All values of gap between filled and empty levels and maximum atomic spin moment in this table come from WC calculations performed with GPAW on 9 point defects in crystals that contain nitrogen. Prior to computing the properties, each structure was relaxed with PBEsol.

```
crystal,crystal structure,defect,gap between filled and empty levels (eV),max. spin moment of an atom (μB)
Si2N2O,Cmc2_1,"S-doped, cell of 30 atoms",0.9,0.247
BN,wurtzite,"N interstitial, cell of 37 atoms",0.0,0.223
Al2Ga3InN6,P3m1,"N vacancy (site 1 of 6), cell of 35 atoms",0.0,0.114
Li2MnN2,P-3m1,"O-doped, cell of 45 atoms",0.0,2.668
GaAlN2,P3m1,"Ga interstitial, cell of 37 atoms",0.2,0.136
AlN,wurtzite,"N vacancy, −0.5% biaxial strain in the (0001) plane, cell of 35 atoms",0.0,0.092
NaNO2,Imm2,"Se-doped, cell of 32 atoms",0.6,0.239
ZnCdC4S4N4,I-4,"N-on-S antisite, cell of 28 atoms",0.3,0.193
LiH2N,I-4,"N vacancy, cell of 31 atoms",0.5,0.044
```

With 2.668 μB, O-doped Li2MnN2 shows the largest maximum atomic spin moment in the table, while the smallest maximum atomic spin moment, 0.044 μB, belongs to the N vacancy in LiH2N. For these entries, knowing the maximum atomic spin moment does not allow the gap between filled and empty levels to be judged in any clear way.